# Table of density of states near the Fermi level and change in volume per atom for point defects in crystals that contain molybdenum

The following 9 point defects in crystals that contain molybdenum were calculated with r2SCAN in VASP, and the table gives their density of states near the Fermi level and change in volume per atom.

```
crystal,crystal structure,defect,DOS within 0.4 eV of the Fermi level (states/eV per atom),change in volume (%)
WMo2,CdI2 type,25% Cr,0.609,-2.217
W5Mo3,C2/m,11.1% Re,0.511,-0.229
Mo,bcc,12.5% W,0.536,0.118
Mo3Sn,Pm-3n,"Bi-doped, cell of 32 atoms",0.565,0.585
W3Mo2,Fmmm,16.7% Nb,0.479,1.085
Ru6WMo,P-6m2,16.7% Ag,0.737,2.210
MoP2,Cmc2_1,12.5% Ag,0.264,2.517
W6MoN7,P-6m2,14.3% Cl,0.472,9.206
NbMoN2,Imm2,25% S,0.235,13.754
```

Ru6WMo with 16.7% Ag has the highest density of states near the Fermi level in this set (0.737 states/eV per atom). The lowest value is that of NbMoN2 with 25% S (0.235 states/eV per atom). Crystals with a larger change in volume per atom tend to have a lower density of states near the Fermi level, though not in every case. A counterexample is Ru6WMo with 16.7% Ag against W5Mo3 with 11.1% Re: its change in volume per atom is larger (2.210 % against -0.229 %), but its density of states near the Fermi level of 0.737 states/eV per atom is higher than the 0.511 states/eV per atom of W5Mo3 with 11.1% Re. For the 5 crystals in the table that contain tungsten, the density of states near the Fermi level averages 0.562 states/eV per atom. The remaining crystals average 0.400 states/eV per atom.